## A table of volume per atom, density of states near the Fermi level, formation energy and density of states at the Fermi level for crystals of space group R-3m that contain silicon

The table below lists the volume per atom, density of states near the Fermi level, formation energy and density of states at the Fermi level of 9 crystals of space group R-3m that contain silicon, all calculated with PBEsol in VASP.

| crystal | volume per atom (Å³) | DOS within 0.2 eV of the Fermi level (states/eV per atom) | formation energy (eV/atom) | DOS at the Fermi level (states/eV per atom) |
|---|---|---|---|---|
| TaVSi2 | 15.327 | 0.79 | -0.06 | 0.776 |
| TiTaSi2 | 16.258 | 0.60 | -0.31 | 0.651 |
| ZrTaSi2 | 17.763 | 0.58 | -0.43 | 0.625 |
| TaNbSi2 | 16.587 | 0.63 | -0.17 | 0.621 |
| HfTaSi2 | 17.531 | 0.54 | -0.36 | 0.600 |
| MgSiP2 | 16.385 | 0.37 | -0.27 | 0.389 |
| CoPdSi2Ge2 | 15.031 | 0.27 | -0.34 | 0.258 |
| CoPtSi2Ge2 | 15.123 | 0.23 | -0.40 | 0.234 |
| CoNiSi2Ge2 | 13.715 | 0.21 | -0.37 | 0.213 |

The density of states near the Fermi level is highest for TaVSi2, at 0.79 states/eV per atom, and lowest for CoNiSi2Ge2, at 0.21 states/eV per atom. The density of states near the Fermi level and the density of states at the Fermi level tend to rise together: where the density of states near the Fermi level is higher, the density of states at the Fermi level is usually higher too. One exception is TaNbSi2 compared with TiTaSi2. Its density of states near the Fermi level of 0.63 states/eV per atom exceeds the 0.60 states/eV per atom of TiTaSi2, while its density of states at the Fermi level of 0.621 states/eV per atom is lower than the 0.651 states/eV per atom of TiTaSi2. If we split the table, the 5 crystals that contain tantalum come to a mean density of states near the Fermi level of 0.63 states/eV per atom, and the remaining ones to 0.27 states/eV per atom.